Maximum zone-centre phonon frequency without LO shift and lattice parameter a of crystals of space group Fd-3m that contain tellurium

Here are 6 crystals of space group Fd-3m that contain tellurium, each with its maximum zone-centre phonon frequency without LO shift and lattice parameter a. The numbers come from calculations with PBE, run in the unnamed code.

\begin{tabular}{lrr}
\hline
crystal & max. phonon at Γ, no LO shift (cm⁻¹) & a (Å) \\
\hline
MnTe2 & 229 & 10.92 \\
CsTe2O6 & 527 & 10.58 \\
RbTe2O6 & 541 & 10.53 \\
KTe2O6 & 549 & 10.50 \\
NaTe2O6 & 560 & 10.47 \\
LiTe2O6 & 563 & 10.46 \\
\hline
\end{tabular}

The lattice parameter a is largest for MnTe2 (10.92 Å) and smallest for LiTe2O6 (10.46 Å). Each step up in lattice parameter a is a step down in maximum zone-centre phonon frequency without LO shift. The two orders are precisely reversed. In LiTe2O6 10.46 Å, NaTe2O6 10.47 Å, KTe2O6 10.50 Å, RbTe2O6 10.53 Å, CsTe2O6 10.58 Å, a single element moves down its group. The lattice parameter a climbs steadily along the way.